## Elastic constant C44, elastic constant C12 and volume per atom for crystals of two elements

We calculated the elastic constant C44, elastic constant C12 and volume per atom of 16 crystals of two elements with PET-OMAD-S, using UPET. The values are collected below.

| crystal | structure | C44 (GPa) | C12 (GPa) | volume per atom (Å³) |
|---|---|---|---|---|
| K2Pt | antifluorite | 12 | −0.97 | 34.88 |
| Ca2As | I4/mmm | 29 | 13.61 | 26.37 |
| SnTe | R3m | 43 | 20.44 | 30.96 |
| Mg2Ag | P6_3/mmc | 2 | 28.10 | 20.18 |
| YIn3 | Cu3Au type | 34 | 43.48 | 23.75 |
| SrSi2 | CdI2 type | 47 | 48.67 | 22.59 |
| ReO3 | ReO3 type | 72 | 48.90 | 13.16 |
| Ta5P6 | P6_3/mcm | 106 | 66.11 | 16.15 |
| In3Os | P4_2/mnm | 71 | 74.09 | 22.25 |
| NiP2 | Pa-3 | 69 | 90.07 | 13.13 |
| Cu3Sn | Cu3Au type | 37 | 92.36 | 13.83 |
| Ag3Pt | P6_3/mmc | 44 | 120.50 | 16.13 |
| GaN | wurtzite | 87 | 130.25 | 11.38 |
| Ti2Fe | I4/mcm | 19 | 141.94 | 14.40 |
| NbCu | CsCl type | 54 | 194.03 | 14.76 |
| Pt5Mo | P-62m | 59 | 228.33 | 14.92 |

At the two ends of the volume per atom range are K2Pt, with 34.88 Å³, and GaN, with 11.38 Å³. The elastic constant C12 and the volume per atom tend to move in opposite directions: where the elastic constant C12 is higher, the volume per atom is usually smaller. Ag3Pt and ReO3 break the pattern. Ag3Pt has the higher elastic constant C12, 120.50 GPa to 48.90 GPa, but its volume per atom is larger, 16.13 Å³ to 13.16 Å³. The elastic constant C12 hardly separates SrSi2 (48.67 GPa) from ReO3 (48.90 GPa). The volume per atom does, at 22.59 Å³ against 13.16 Å³.